# Effective hole mass, minimum optical phonon frequency and minimum direct gap of crystals of space group P2_1/m from calculation

Here we gather the calculated effective hole mass, minimum optical phonon frequency and minimum direct gap of 10 crystals of space group P2_1/m. Every value was obtained with PBEsol using the unnamed code.

```
crystal,hole mass (mₑ),min. optical phonon at Γ (cm⁻¹),minimum direct gap (eV)
SiGe,0.144,78.08,0.54
Ba2ZnAsN,0.268,53.22,0.60
SrAgBiSe3,1.188,32.38,0.91
Sb4SeS5,1.457,20.25,1.07
YGa2N3,0.841,-88.15,1.16
In3BiS6,2.228,20.40,1.53
TiSnO3,1.212,47.32,2.11
Si2GeN4,1.115,134.81,3.75
SrSO3,2.153,95.81,4.32
La2Si2O7,1.849,59.77,4.90
```

The two ends of the table in minimum direct gap are La2Si2O7, with 4.90 eV, and SiGe, with 0.54 eV, the former having the largest minimum direct gap and the latter the smallest minimum direct gap. The table suggests that the minimum direct gap follows the effective hole mass in the same direction, so that a larger effective hole mass generally goes along with a larger minimum direct gap. Compare Sb4SeS5 with Si2GeN4: Sb4SeS5 has the larger effective hole mass, 1.457 mₑ against 1.115 mₑ, while its minimum direct gap of 1.07 eV is smaller than the 3.75 eV of Si2GeN4. Among the crystals in the table, 3 contain oxygen. Their mean minimum direct gap is 3.78 eV, whereas the mean for the others is 1.37 eV. By convention, imaginary phonon frequencies are written in the table as negative numbers, and a structure that has them is not stable in the form shown.